For a first look at crystals of space group Pm, the table shows the volume per atom and formation energy of 9 of them, as calculated with r2SCAN+D3(BJ) in VASP 6.6.1.

```
crystal      volume per atom (Å³)  formation energy (eV/atom)
Al8Te3Se3S2                 26.42                      -0.683
HfTiTe2Se2                  26.23                      -1.160
Ge4Se7S                     22.47                      -0.190
Ti4Te5Se3                   25.74                      -1.002
WMo3Se8                     21.00                      -0.609
GaIn3Se4                    28.19                      -0.653
Nb4Te5S3                    24.75                      -0.766
ZrTiS6                      19.62                      -1.364
NbW3Se2S6                   19.18                      -0.817
```

For this set of crystals, there is no clear link between the volume per atom and the formation energy. Averaged over the 4 crystals that contain tellurium, the volume per atom is 25.79 Å³. Over all the others, it is 22.09 Å³. The largest volume per atom belongs to GaIn3Se4 (28.19 Å³), and the smallest to NbW3Se2S6 (19.18 Å³).